## Defect formation energy and maximum shift of a host atom across point defects in crystals that contain fluorine

Below you'll find defect formation energy and maximum shift of a host atom for 13 point defects in crystals that contain fluorine. These are calculated values. I used SevenNet with SevenNet-l3i5+D3(BJ).

| crystal | crystal structure | defect | defect formation energy (eV) | max. shift of a host atom (Å) |
|---|---|---|---|---|
| RbAsF6 | R-3 | O interstitial, cell of 25 atoms | 2.3 | 0.979 |
| RbBiF6 | R-3 | F interstitial, +2% biaxial strain in the (0001) plane, cell of 25 atoms | 0.4 | 0.945 |
| Mg3ZnF8 | Immm | F vacancy (site 2 of 3), cell of 35 atoms | 6.2 | 0.675 |
| AgHF2 | R-3m | F interstitial, cell of 53 atoms | -1.6 | 0.669 |
| BaIF | P4/nmm | F interstitial, cell of 25 atoms | -1.8 | 0.394 |
| BaF2 | fluorite | Ba vacancy, cell of 23 atoms | 12.5 | 0.279 |
| KCaCO3F | P-6m2 | K vacancy, cell of 27 atoms | 4.4 | 0.266 |
| Rb2CaZnF6 | P4/mmm | Rb vacancy, cell of 29 atoms | 5.9 | 0.191 |
| Cs2HfF6 | P-3m1 | Cs vacancy, cell of 26 atoms | 5.2 | 0.142 |
| Cs2LiGaF6 | P-3m1 | Cs vacancy, cell of 29 atoms | 5.2 | 0.118 |
| AlF3 | R-3c | Al vacancy, cell of 31 atoms | 3.2 | 0.107 |
| SrF2 | fluorite | F interstitial, cell of 25 atoms | 0.6 | 0.082 |
| BaClF | P4/nmm | Cl vacancy, cell of 23 atoms | 3.6 | 0.057 |

I looked for a relation between maximum shift of a host atom and defect formation energy. In this table there isn't a clear one. The maximum shift of a host atom is almost equal for the F vacancy in Mg3ZnF8 (0.675 Å) and the F interstitial in AgHF2 (0.669 Å). The defect formation energy is not. It is 6.2 eV for the F vacancy in Mg3ZnF8 and -1.6 eV for the F interstitial in AgHF2. The highest defect formation energy in the table belongs to the Ba vacancy in BaF2 (12.5 eV). The lowest belongs to the F interstitial in BaIF (-1.8 eV).